I calculated the minimum direct gaps of 9 crystals that contain caesium with HSE06, running VASP 6.6.1, and set out the values in the table below. The atomic positions and cell shapes are those obtained by an earlier relaxation with PBE. Note that only the mean atomic mass is not calculated here: it is determined by the formula.

| crystal | minimum direct gap (eV) | mean atomic mass (u) |
|---|---|---|
| CsTlBr3 (Fm-3m) | 1.6 | 115 |
| CsRbSn2I6 (P4/mmm) | 1.0 | 122 |
| CsH (CsCl type) | 3.7 | 67 |
| Cs2BiPO4 (C2) | 2.9 | 71 |
| CsRbGe2Br6 (P4/mmm) | 1.3 | 84 |
| Cs2Pb2I3Br3 (Pmmm) | 2.1 | 130 |
| CsK2ScV2O8 (P-3m1) | 4.7 | 35 |
| CsKTeCl6 (F-43m) | 3.7 | 57 |
| CsCuCl2 (Cmcm) | 3.6 | 67 |

No crystal in the table exceeds CsK2ScV2O8 in minimum direct gap (4.7 eV), and none falls below CsRbSn2I6 (1.0 eV). On the whole, crystals with a higher mean atomic mass have a smaller minimum direct gap, although there are exceptions. A counterexample: Cs2Pb2I3Br3 (mean atomic mass 130 u, minimum direct gap 2.1 eV) and CsRbGe2Br6 (mean atomic mass 84 u, minimum direct gap 1.3 eV). The mean atomic mass of Cs2Pb2I3Br3 is higher, yet its minimum direct gap is larger. Among the crystals that contain bromine, of which there are 3, the minimum direct gap averages 1.7 eV, while among the rest it averages 3.3 eV.